**Crystals of the CsCl type: calculated formation energy, mean nearest-neighbour distance, density and maximum zone-centre phonon frequency without LO shift**

Here I collect 7 crystals of the CsCl type and give their formation energy, mean nearest-neighbour distance, density and maximum zone-centre phonon frequency without LO shift, each calculated with SevenNet-l3i5 using SevenNet.

| crystal | formation energy (eV/atom) | mean nearest-neighbour distance (Å) | density (g/cm³) | max. phonon at Γ, no LO shift (cm⁻¹) |
|---|---|---|---|---|
| ZrHf | 0.087 | 3.087 | 9.89 | 108 |
| TaNb | -0.010 | 2.876 | 12.41 | 166 |
| NbMo | -0.143 | 2.809 | 9.19 | 170 |
| TaMo | -0.238 | 2.801 | 13.58 | 158 |
| ScRu | -0.534 | 2.784 | 7.30 | 174 |
| TiZn | -0.213 | 2.726 | 6.03 | 223 |
| CoPt | -0.003 | 2.605 | 15.50 | 196 |

Of all the crystals here, ZrHf has the largest mean nearest-neighbour distance (3.087 Å), while CoPt has the smallest (2.605 Å). As a tendency, the mean nearest-neighbour distance falls as the maximum zone-centre phonon frequency without LO shift rises in this table. Compare TaNb with TaMo. Although TaNb has the higher maximum zone-centre phonon frequency without LO shift, 166 cm⁻¹ against 158 cm⁻¹, its mean nearest-neighbour distance of 2.876 Å is larger than that of TaMo, 2.801 Å.